We calculated the effective hole mass, effective electron mass, formation energy and volume per atom of 9 crystals that contain oxygen with PBEsol, using VASP, and the results are collected in the table.

```
crystal,hole mass (mₑ),electron mass (mₑ),formation energy (eV/atom),volume per atom (Å³)
Zn8SeS6O (F-43m),0.302,0.1,-0.820,18.60
LaNbSn2O6 (Fm-3m),0.446,0.3,-2.064,15.62
ZrTiPb2O6 (Imm2),0.504,0.8,-2.486,13.32
LuYBi2O6 (P3m1),0.542,0.4,-2.438,14.00
LaSc3Al4O12 (Im-3m),0.693,0.6,-3.093,9.74
Sr3SO2 (P-3m1),0.728,0.5,-2.527,19.81
Sc2GaInO6 (P-6m2),1.183,0.4,-2.634,11.97
La2AlGaO6 (I4/m),1.221,0.6,-3.127,11.21
ScTaO4 (I-4m2),1.735,0.5,-3.268,13.12
```

The highest formation energy in the table belongs to Zn8SeS6O, at -0.820 eV/atom, and the lowest to ScTaO4, at -3.268 eV/atom. As a rule, though not a strict one, the crystals with a larger effective hole mass are those with a lower formation energy. LuYBi2O6 does not fit this tendency: its effective hole mass is larger than that of ZrTiPb2O6 (0.542 mₑ against 0.504 mₑ), yet its formation energy is higher (-2.438 eV/atom against -2.486 eV/atom). The 3 crystals that contain scandium have a mean formation energy of -2.998 eV/atom, the others one of -2.244 eV/atom.